For this part of the work we calculated the net spin moments per atom of 8 crystals of space group P-3m1, using PBE as implemented in VASP, and the results are collected in the table below. The structures used here were relaxed beforehand with PBEsol. The mean atomic mass in the table is not a result of the calculations but follows directly from the formula.

```
crystal,net moment per atom (μB),mean atomic mass (u)
Mn3CrTe4,1.83,91
AlFe2Co3,1.61,53
Zn2Fe3Au,1.20,83
MnCr2As3,1.18,64
Al2FeCo3,0.83,48
YTi2Si2,0.36,48
Sr2MnGeO6,0.30,40
Sr3Ti2RuO9,0.13,40
```

Of all the entries, Mn3CrTe4 shows the largest net spin moment per atom, namely 1.83 μB, and Sr3Ti2RuO9 the smallest, namely 0.13 μB. On the whole, crystals with a higher mean atomic mass also tend to have a larger net spin moment per atom, although the trend is not without exceptions. Against this trend, Zn2Fe3Au combines a higher mean atomic mass than AlFe2Co3 (83 u versus 53 u) with a net spin moment per atom that is smaller (1.20 μB versus 1.61 μB).